Calculated lattice parameter a and density for crystals of space group P-43m

For 8 crystals of space group P-43m, the table gives the lattice parameter a and density as calculated with mBEEF in VASP 6.6.1. Mean atomic masses come from the formulas, not from the calculations.

| crystal | mean atomic mass (u) | a (Å) | density (g/cm³) |
|---|---|---|---|
| Ga4Sb3P | 84.4 | 5.953 | 5.313 |
| GaAl3As4 | 56.3 | 5.664 | 4.115 |
| Ga3AlAs4 | 67.0 | 5.647 | 4.941 |
| Cu3AsS4 | 49.2 | 5.283 | 4.436 |
| ScIn3N4 | 55.7 | 4.981 | 5.987 |
| GaIn3N4 | 58.8 | 4.875 | 6.741 |
| AlIn3N4 | 53.4 | 4.838 | 6.267 |
| In3BN4 | 51.4 | 4.641 | 6.833 |

A higher density tends to go with a smaller lattice parameter a. Ga4Sb3P and Cu3AsS4 are an exception. With 5.313 g/cm³ against 4.436 g/cm³, Ga4Sb3P has the higher density, yet its lattice parameter a of 5.953 Å is larger than the 5.283 Å of Cu3AsS4. Averaged over the 4 crystals that contain indium, the lattice parameter a is 4.834 Å. For the others it is 5.637 Å.